## Computed degree of spin polarisation near the Fermi level, maximum atomic spin moment and Fermi velocity, crystals of space group P3m1

For 9 crystals of space group P3m1 I calculated the degree of spin polarisation near the Fermi level, maximum atomic spin moment and Fermi velocity with PBEsol, using GPAW. The results are in the table. Before these calculations I had relaxed all crystal structures with PBE. The mean atomic mass in the table is not a calculated result. It follows from the formula.

| crystal | degree of spin polarisation (%) | max. spin moment of an atom (μB) | mean atomic mass (u) | mean Fermi velocity (×10⁵ m/s) |
|---|---|---|---|---|
| MnNiPI | 53.16 | 3.3 | 67.9 | 3.017 |
| TaCoW | 13.14 | 0.8 | 141.2 | 3.008 |
| Co2NiRh | 40.40 | 1.8 | 69.9 | 2.815 |
| MnZnPI | 31.38 | 4.1 | 69.5 | 2.777 |
| NiPt2Rh | 27.39 | 0.9 | 137.9 | 2.762 |
| AlCo2Cu | 56.66 | 1.7 | 52.1 | 2.694 |
| NiCuIr | 14.52 | 0.4 | 104.8 | 2.692 |
| MnGeN2 | 43.55 | 2.3 | 38.9 | 2.625 |
| TiInAs2 | 33.95 | 0.5 | 78.1 | 1.880 |

On the whole, the mean atomic mass is lower where the maximum atomic spin moment is larger. I note TaCoW against NiCuIr as an exception: the maximum atomic spin moment is 0.8 μB vs. 0.4 μB, so the maximum atomic spin moment of TaCoW is larger, while its mean atomic mass, 141.2 u, is higher than the 104.8 u I get for NiCuIr. I get the largest maximum atomic spin moment for MnZnPI, at 4.1 μB, and the smallest maximum atomic spin moment for NiCuIr, at 0.4 μB.